This brief covers 11 crystals of space group Cmmm. For each, it gives mean nearest-neighbour distance, minimum direct gap and density. The values come from rev-vdW-DF2 calculations run in CP2K 2026.2.

```
crystal,mean nearest-neighbour distance (Å),minimum direct gap (eV),density (g/cm³)
PbBrCl,2.9571,2.9,4.8
HfSnO4,2.0821,2.2,7.9
CaBrCl,2.7815,4.7,2.8
Cs2Ca2BrCl5,2.9353,5.0,3.1
Na6BrCl5,2.8082,4.7,2.4
SiGeO4,1.8178,2.8,5.2
Rb2Ca2BrCl5,2.8941,4.5,2.7
SrBrCl,2.9395,4.6,3.1
HfSiO4,1.8528,2.0,7.4
K2Ca2BrCl5,2.8367,4.3,2.2
ZrHfO4,2.0821,3.5,7.3
```

No crystal here exceeds HfSnO4 in density, at 7.9 g/cm³. None falls below K2Ca2BrCl5, at 2.2 g/cm³. The trend is negative. A larger minimum direct gap usually comes with a lower density.

The trend fails for Cs2Ca2BrCl5 and K2Ca2BrCl5. By minimum direct gap, Cs2Ca2BrCl5 is ahead: 5.0 eV against 4.3 eV. By density, the result is higher for Cs2Ca2BrCl5: 3.1 g/cm³ against 2.2 g/cm³. Down one group: K2Ca2BrCl5 2.2 g/cm³, Rb2Ca2BrCl5 2.7 g/cm³, Cs2Ca2BrCl5 3.1 g/cm³. The density rises at each step.